11 crystals that contain oxygen. Columns: band gaps. Values calculated with HSE06@PBE, run in GPAW 26.7.0. Crystal structures were relaxed with r2SCAN before these calculations. The mean atomic mass needs no calculation and is given from the formula.

| crystal | structure | band gap (eV) | mean atomic mass (u) |
|---|---|---|---|
| BaHfSi3O9 | P-6c2 | 6.5 | 39 |
| CaHfO3 | cubic perovskite | 5.5 | 53 |
| Sr2ZrSnO6 | P4/mcc | 5.3 | 48 |
| KHf2BiO6 | Amm2 | 5.2 | 70 |
| BiPO4 | Cmcm | 5.1 | 51 |
| Na2ZnSiO4 | Pc | 5.1 | 25 |
| Sb2O3 | Pccn | 3.1 | 58 |
| SrPbO3 | P6_3mc | 2.9 | 69 |
| K2NbSbO6 | Pmm2 | 2.5 | 39 |
| Mg2ZrSnO6 | Fm-3m | 2.4 | 35 |
| MgCdSn2O4 | Pm | 1.3 | 55 |

No clear relation between mean atomic mass and band gap in this table.